Computed minimum direct gap, lattice parameter a and effective electron mass across crystals of space group I-4 that contain oxygen

For 9 crystals of space group I-4 that contain oxygen, the minimum direct gap, lattice parameter a and effective electron mass were calculated with LAK using VASP 6.6.1, and the results are given below.

| crystal | minimum direct gap (eV) | a (Å) | electron mass (mₑ) |
|---|---|---|---|
| BeSO4 | 8.00 | 4.46 | 0.57 |
| BeSeO4 | 5.49 | 4.65 | 0.66 |
| SiGeO4 | 5.41 | 4.97 | 0.51 |
| SnSiO4 | 4.17 | 5.25 | 0.54 |
| Ba2WTeO8 | 3.94 | 5.71 | 0.89 |
| Sr2WTeO8 | 3.88 | 5.49 | 0.96 |
| Ca2WTeO8 | 3.84 | 5.29 | 1.12 |
| WPb2TeO8 | 3.33 | 5.56 | 1.34 |
| K2BaGeO4 | 3.33 | 5.98 | 0.43 |

The lattice parameter a generally runs against the minimum direct gap: a larger minimum direct gap mostly comes with a smaller lattice parameter a. The tendency does not hold for Ba2WTeO8 and Ca2WTeO8. With 3.94 eV against 3.84 eV, Ba2WTeO8 leads in minimum direct gap, while its lattice parameter a of 5.71 Å is larger than the 5.29 Å of Ca2WTeO8. The series Ca2WTeO8 3.84 eV, Sr2WTeO8 3.88 eV, Ba2WTeO8 3.94 eV changes only one element, down its group, and the minimum direct gap increases each time.

These calculations do not show whether all of these crystals can be made, and some exist only on paper.